Each row of the table belongs to one of 11 crystals that contain palladium and gives density of states near the Fermi level and formation energy, calculated with PBE in Quantum ESPRESSO.

| crystal | structure | DOS within 0.2 eV of the Fermi level (states/eV per atom) | formation energy (eV/atom) |
|---|---|---|---|
| Ti3Pd2PtGe3 | Amm2 | 0.530 | -0.7072 |
| PdIrSi2 | Pmc2_1 | 0.219 | -0.6380 |
| Al4AuPd | R-3m | 0.344 | -0.5235 |
| Ti2PdPtSi4 | Pm | 0.440 | -0.4963 |
| Pd4SiGe3 | Pm | 0.309 | -0.4642 |
| Pd4SiGe3 | I4mm | 0.259 | -0.4115 |
| LiY3Cd2Pd2 | R-3m | 0.856 | -0.2980 |
| NiPdTeSe | P3m1 | 0.598 | -0.2103 |
| PdSe | wurtzite | 0.920 | -0.0894 |
| Ni5Pd | P-6m2 | 2.066 | 0.0831 |
| PdIr2 | I4/mmm | 1.334 | 0.0946 |

On the whole, the crystals with a higher density of states near the Fermi level are also those with a higher formation energy, with some exceptions. Compare Ti3Pd2PtGe3 with Pd4SiGe3 (I4mm): Ti3Pd2PtGe3 has the higher density of states near the Fermi level, 0.530 states/eV per atom against 0.259 states/eV per atom, and still its formation energy (-0.7072 eV/atom) is lower than that of Pd4SiGe3 (I4mm) (-0.4115 eV/atom). Ni5Pd shows the highest density of states near the Fermi level here (2.066 states/eV per atom), PdIrSi2 the lowest (0.219 states/eV per atom).